Calculated with PET-OMat-S in UPET 0.3.1, the change in volume per atom, substitution energy and distance to the site's neighbours of 8 point defects in crystals that contain silicon are collected in the table below.

| crystal | crystal structure | defect | change in volume (%) | substitution energy (eV) | mean distance to neighbours (Å) |
|---|---|---|---|---|---|
| HfSiN2O | P2_1 | Ga-doped, cell of 30 atoms | 2.947 | 3.298 | 1.90 |
| NiPdSiGe | P2_1 | Cu-doped, cell of 32 atoms | 0.772 | 0.818 | 2.61 |
| Cr3Si | Pm-3n | Ga-doped, cell of 32 atoms | 0.838 | 1.329 | 2.56 |
| NbPt2Si3 | Pmc2_1 | Ge-doped, cell of 24 atoms | 0.712 | 0.433 | 2.68 |
| MgSi | P-1 | Zn-doped, cell of 36 atoms | -0.721 | 0.737 | 2.79 |
| CoNiSi4 | P4/nmm | Ge-doped, cell of 48 atoms | 0.614 | 0.580 | 2.58 |
| Si8Ge3Sn | P3m1 | B-doped, cell of 36 atoms | -2.576 | 0.672 | 2.11 |
| NbSi2 | I4/mmm | Re-doped, cell of 27 atoms | -1.541 | -0.236 | 2.66 |

- Of all entries, Ga-doped HfSiN2O reaches the highest substitution energy (3.298 eV) and Re-doped NbSi2 the lowest (-0.236 eV).
- In most pairs, the crystal with the larger change in volume per atom also has the higher substitution energy.
- The tendency fails for Ge-doped NbPt2Si3 and Zn-doped MgSi. Although Ge-doped NbPt2Si3 has the larger change in volume per atom, 0.712 % against -0.721 %, its substitution energy of 0.433 eV is lower than the 0.737 eV of Zn-doped MgSi.